The change in volume per atom and distance to the site's neighbours of indium-doped crystals

Using UPET 0.3.1 at the PET-OMat-S+D3(BJ) level, we have calculated the change in volume per atom and distance to the site's neighbours of 9 indium-doped crystals, and the table below sets them side by side.

| crystal | crystal structure | defect | change in volume (%) | mean distance to neighbours (Å) |
|---|---|---|---|---|
| ZrSn2Se5S | P3m1 | In-doped, cell of 36 atoms | −0.36 | 2.74 |
| Si3SnC4 | R3m | In-doped, cell of 32 atoms | −0.03 | 2.14 |
| MgZnSn2O6 | R3 | In-doped, cell of 40 atoms | 0.63 | 2.19 |
| HfTiO4 | I-4m2 | In-doped, cell of 30 atoms | 1.09 | 2.15 |
| Ga2SnI6 | R3 | In-doped, cell of 36 atoms | 1.23 | 3.41 |
| SiC | P6_3mc | In-doped, +1% biaxial strain in the (0001) plane, cell of 32 atoms | 1.41 | 2.11 |
| ZnSe | wurtzite | In-doped, cell of 36 atoms | 1.69 | 2.61 |
| BaSi2 | Pnma | In-doped, cell of 24 atoms | 1.77 | 2.76 |
| KGaF4 | I-4m2 | In-doped, cell of 30 atoms | 1.96 | 2.01 |

The distance to the site's neighbours is largest for In-doped Ga2SnI6, where it reaches 3.41 Å, and smallest for In-doped KGaF4, where it comes to 2.01 Å. Comparing the distance to the site's neighbours with the change in volume per atom, we find no clear pattern connecting the two for these crystals. With 2.14 Å and 2.11 Å, In-doped Si3SnC4 and In-doped SiC hardly differ in distance to the site's neighbours, and yet the change in volume per atom of In-doped Si3SnC4, −0.03 %, is clearly distinct from that of In-doped SiC, 1.41 %.